I calculated the band gap and mean nearest-neighbour distance of 8 crystals of three elements with SCAN, running GPAW, and set out the values in the table below.

```
crystal   structure  band gap (eV)  mean nearest-neighbour distance (Å)
Mg2FeH6       Fm-3m          2.755                               1.7042
CaAl2Si2      P-3m1          0.000                               2.6078
Li2AlPd       F-43m          0.000                               2.6105
SiGeO4        F-43m          4.883                               1.6289
Li2GaRh       F-43m          0.000                               2.5643
GaAlAs2         R3m          1.208                               2.4551
Ga2AsP          R3m          1.350                               2.3930
LaScO3         P3m1          3.974                               2.1885
```

Of the crystals in the table, Li2AlPd has the largest mean nearest-neighbour distance, 2.6105 Å, and SiGeO4 the smallest, 1.6289 Å. I find that mean nearest-neighbour distance and band gap tend to move in opposite directions: where the mean nearest-neighbour distance is larger, the band gap is usually smaller. A counterexample: LaScO3 (mean nearest-neighbour distance 2.1885 Å, band gap 3.974 eV) and Mg2FeH6 (mean nearest-neighbour distance 1.7042 Å, band gap 2.755 eV). The mean nearest-neighbour distance of LaScO3 is larger, yet its band gap is larger.